Calculated maximum zone-centre phonon frequency without LO shift and volume per atom, crystals of two elements

Here we collect maximum zone-centre phonon frequency without LO shift and volume per atom of 9 crystals of two elements, each value calculated with LDA using CP2K.

\begin{tabular}{lrr}
\hline
crystal & max. phonon at Γ, no LO shift (cm⁻¹) & volume per atom (Å³) \\
\hline
InSb (zinc blende) & 180.20 & 33.748 \\
SbAs3 (Pm) & 219.34 & 22.870 \\
InS (C2/m) & 298.85 & 22.147 \\
Si2Ge (P3m1) & 496.22 & 20.236 \\
Si5Ge (P-3m1) & 507.06 & 19.882 \\
YS (rock salt) & 310.03 & 19.698 \\
ZrP (rock salt) & 340.70 & 17.558 \\
AlAg (P-3m1) & 335.77 & 15.904 \\
MoC (WC type) & 625.02 & 10.046 \\
\hline
\end{tabular}

- We see a general tendency for a larger volume per atom to go with a lower maximum zone-centre phonon frequency without LO shift.
- Compare Si5Ge with AlAg: the volume per atom of Si5Ge is larger (19.882 Å³ against 15.904 Å³), and still its maximum zone-centre phonon frequency without LO shift is higher, at 507.06 cm⁻¹ against 335.77 cm⁻¹.
- A close match in volume per atom (19.882 Å³ for Si5Ge, 19.698 Å³ for YS) goes with a clear difference in maximum zone-centre phonon frequency without LO shift (507.06 cm⁻¹ against 310.03 cm⁻¹).